### Calculated formation energies of crystals that contain oxygen

The following table contains calculated formation energies for 17 crystals that contain oxygen. The calculations were done with SevenNet-0 in SevenNet 0.13.0. Note on the mean atomic mass: it follows from the formula and does not depend on the calculations.

| crystal | structure | mean atomic mass (u) | formation energy (eV/atom) |
|---|---|---|---|
| ZrHfTi2O8 | P-1 | 41.12 | -3.238 |
| CaHf2PbO6 | Pmm2 | 70.03 | -2.966 |
| Hf3GeO8 | C2 | 61.34 | -2.911 |
| Zr2HfGeO8 | Amm2 | 46.80 | -2.857 |
| Sr2HfSnO6 | P4/mmm | 56.84 | -2.820 |
| MgSiO3 | C2/m | 20.08 | -2.802 |
| ScAl2InO6 | P2_1/c | 30.97 | -2.644 |
| Hf3O8 | Cmmm | 60.31 | -2.530 |
| Ti2SiSnO8 | I-4m2 | 30.88 | -2.374 |
| Mg5Zn2O7 | I4/mmm | 26.02 | -2.337 |
| Ba3PbO4 | Amm2 | 85.40 | -2.236 |
| SiGeO4 | P6_3 | 27.45 | -2.224 |
| Ba2InReO6 | Fm-3m | 67.17 | -2.136 |
| Na4TaSb3O12 | P-1 | 41.51 | -1.871 |
| ScGaCu2O4 | P312 | 38.22 | -1.870 |
| In2O3 | C2/m | 55.53 | -1.549 |
| Na3AuO | Pm-3m | 56.39 | -0.856 |

I obtain the highest formation energy for Na3AuO, with -0.856 eV/atom, and the lowest for ZrHfTi2O8, with -3.238 eV/atom. Within this set, the formation energy and the mean atomic mass vary without any evident connection. Of the crystals in the table, 6 contain hafnium. Their mean formation energy is -2.887 eV/atom, while that of the others is -2.082 eV/atom.

I should add that these results say nothing about whether each crystal can actually be made. Some have not been made and exist only on paper.